# Shear modulus and bulk modulus of crystals that contain aluminium

This table holds calculated values of shear modulus and bulk modulus for 9 crystals that contain aluminium. The calculations used MACE-MPA-0 and were run in MACE. No calculation was needed for the mean atomic mass, which follows from the formula.

| crystal | shear modulus (GPa) | mean atomic mass (u) | bulk modulus (GPa) |
|---|---|---|---|
| AlAg (P4/mmm) | 14 | 67.43 | 77 |
| ZrHf3Al12 (Amm2) | 81 | 59.40 | 121 |
| Al5CoIr (Cm) | 44 | 55.15 | 119 |
| ZrHfAl6 (Cmcm) | 82 | 53.95 | 119 |
| Al8Cu3Ru (C222) | 45 | 42.30 | 119 |
| Al3Ni (Cu3Au type) | 34 | 34.91 | 117 |
| Al2CS (R3m) | 56 | 24.51 | 100 |
| Al2InB3N6 (Cm) | 67 | 23.77 | 160 |
| Al4B2O (Cm) | 29 | 20.79 | 77 |

Crystals with a higher shear modulus mostly have a higher bulk modulus as well. ZrHfAl6 and Al2InB3N6 go against this tendency. ZrHfAl6 has the higher shear modulus (82 GPa against 67 GPa), yet its bulk modulus, 119 GPa, is lower than that of Al2InB3N6, 160 GPa. Another exception appears for Al2CS and Al5CoIr. The shear modulus of Al2CS is higher (56 GPa against 44 GPa), while its bulk modulus of 100 GPa is lower than the 119 GPa of Al5CoIr.